A table of volume per atom and formation energy for crystals of space group P3m1

In this example we computed the volume per atom and formation energy of 7 crystals of space group P3m1. Every calculation used optB88-vdW and was run in SIESTA.

<table>
<tr><th>crystal</th><th>volume per atom (Å³)</th><th>formation energy (eV/atom)</th></tr>
<tr><td>NbMoTeSe3</td><td>23.4</td><td>-0.644</td></tr>
<tr><td>VAl2SbO8</td><td>23.2</td><td>-2.227</td></tr>
<tr><td>Al5InSbN5</td><td>14.3</td><td>-1.141</td></tr>
<tr><td>W3Te2Se4</td><td>23.3</td><td>-0.077</td></tr>
<tr><td>CoCuAu</td><td>14.1</td><td>0.270</td></tr>
<tr><td>Ta2SeO3</td><td>14.6</td><td>-2.008</td></tr>
<tr><td>Pt2Te2SeS</td><td>22.8</td><td>-0.346</td></tr>
</table>

We also compared the formation energy with the volume per atom, but in this table the two showed no clear relation. It was also useful to average by group. For the 3 crystals that contain tellurium, the mean volume per atom came to 23.2 Å³, compared with 16.6 Å³ for the remaining crystals. The largest volume per atom in the table belonged to NbMoTeSe3, with 23.4 Å³, and the smallest to CoCuAu, with 14.1 Å³.

We should add that not every crystal in this list is known to be makeable. Calculations like ours do not show this, and some of the crystals exist only on paper.